This memo covers 6 crystals with the fluorite structure that contain oxygen. For each one the table gives the volume per atom and band gap, calculated with LAK in VASP.

```
crystal  volume per atom (Å³)  band gap (eV)
ThO2                     15.1           4.95
CeO2                     13.8           2.14
SbO2                     12.2           0.00
ZrO2                     11.3           3.90
SnO2                     11.1           1.01
HfO2                     10.9           4.48
```

Of all entries, ThO2 shows the largest volume per atom (15.1 Å³), while HfO2 shows the smallest volume per atom (10.9 Å³). I see no clear relation between volume per atom and band gap in this table.